### Calculated mean nearest-neighbour distance and density of crystals that contain nitrogen

Using SevenNet 0.13.0, the mean nearest-neighbour distance and density of 10 crystals that contain nitrogen were calculated with SevenNet-l3i5. The results are tabulated below. Unlike the other columns, the mean atomic mass follows from the formula alone.

```json
[
  {"crystal": "Sc3In2As3N8 (Pm)", "mean nearest-neighbour distance (Å)": 1.9891, "density (g/cm³)": 4.74, "mean atomic mass (u)": 43.8},
  {"crystal": "Hf2SiGe3N8 (R-3m)", "mean nearest-neighbour distance (Å)": 1.9946, "density (g/cm³)": 7.60, "mean atomic mass (u)": 51.1},
  {"crystal": "TaV2MoCN3 (P3m1)", "mean nearest-neighbour distance (Å)": 2.1308, "density (g/cm³)": 9.07, "mean atomic mass (u)": 54.1},
  {"crystal": "AlIn4N5 (R-3m)", "mean nearest-neighbour distance (Å)": 2.2812, "density (g/cm³)": 7.62, "mean atomic mass (u)": 55.6},
  {"crystal": "YScAlIn2N5 (Imm2)", "mean nearest-neighbour distance (Å)": 2.2325, "density (g/cm³)": 6.18, "mean atomic mass (u)": 46.1},
  {"crystal": "CrMo3N4 (P-3m1)", "mean nearest-neighbour distance (Å)": 2.1484, "density (g/cm³)": 8.28, "mean atomic mass (u)": 49.5},
  {"crystal": "NbMo7N8 (P3m1)", "mean nearest-neighbour distance (Å)": 2.1814, "density (g/cm³)": 8.74, "mean atomic mass (u)": 54.8},
  {"crystal": "ZrNb3C2N2 (P3m1)", "mean nearest-neighbour distance (Å)": 2.2444, "density (g/cm³)": 7.59, "mean atomic mass (u)": 52.7},
  {"crystal": "CrW2N3 (P-6m2)", "mean nearest-neighbour distance (Å)": 2.1404, "density (g/cm³)": 13.07, "mean atomic mass (u)": 76.9},
  {"crystal": "YSc2GaN4 (R-3m)", "mean nearest-neighbour distance (Å)": 2.2713, "density (g/cm³)": 5.27, "mean atomic mass (u)": 38.1}
]
```

Where the density is higher, the mean atomic mass is usually higher too. An exception is seen for TaV2MoCN3 and AlIn4N5: TaV2MoCN3 has the higher density of the two (9.07 g/cm³ against 7.62 g/cm³), yet its mean atomic mass is lower (54.1 u against 55.6 u). Density is mean atomic mass divided by volume per atom. For AlIn4N5, the volume per atom is 12.12 Å³, against 9.91 Å³ for TaV2MoCN3, and this difference outweighs the heavier atoms of AlIn4N5. AlIn4N5 is therefore the less dense. The 3 crystals that contain scandium have a mean density of 5.40 g/cm³, against 8.85 g/cm³ for the remaining crystals.